Calculated band gap and formation energy of crystals that contain magnesium

We calculated the band gap and formation energy of 11 crystals that contain magnesium with PBEsol as implemented in GPAW, and the values are collected in the table.

| crystal | structure | band gap (eV) | formation energy (eV/atom) |
|---|---|---|---|
| Mg2Nb | Fddd | 0.00 | 0.483 |
| LuMg6Hf | P-6m2 | 0.00 | 0.073 |
| MgHg2Te3 | P3m1 | 0.00 | -0.378 |
| MgGeN2 | P3m1 | 0.22 | -0.452 |
| Mg6SbAs2P | Fmm2 | 0.91 | -0.499 |
| NaMg4As2P | P4/mmm | 0.64 | -0.542 |
| KMgAs | P4/nmm | 1.22 | -0.681 |
| Mg3ZnHg2Se6 | P1 | 0.97 | -0.783 |
| MgSnO3 | cubic perovskite | 1.01 | -1.561 |
| Mg3ZnSi2Sn2O12 | R3 | 3.10 | -2.310 |
| SrMgTi2O6 | Fm-3m | 1.94 | -2.900 |

Among these crystals, the formation energy reached its maximum of 0.483 eV/atom for Mg2Nb and its minimum of -2.900 eV/atom for SrMgTi2O6. The formation energy tended to be lower where the band gap was larger, with some exceptions.

An exception was Mg6SbAs2P, whose band gap of 0.91 eV exceeded the 0.64 eV of NaMg4As2P, while its formation energy of -0.499 eV/atom was higher than the -0.542 eV/atom of NaMg4As2P. The 3 crystals that contain oxygen had a mean formation energy of -2.257 eV/atom, compared with -0.347 eV/atom for the remainder.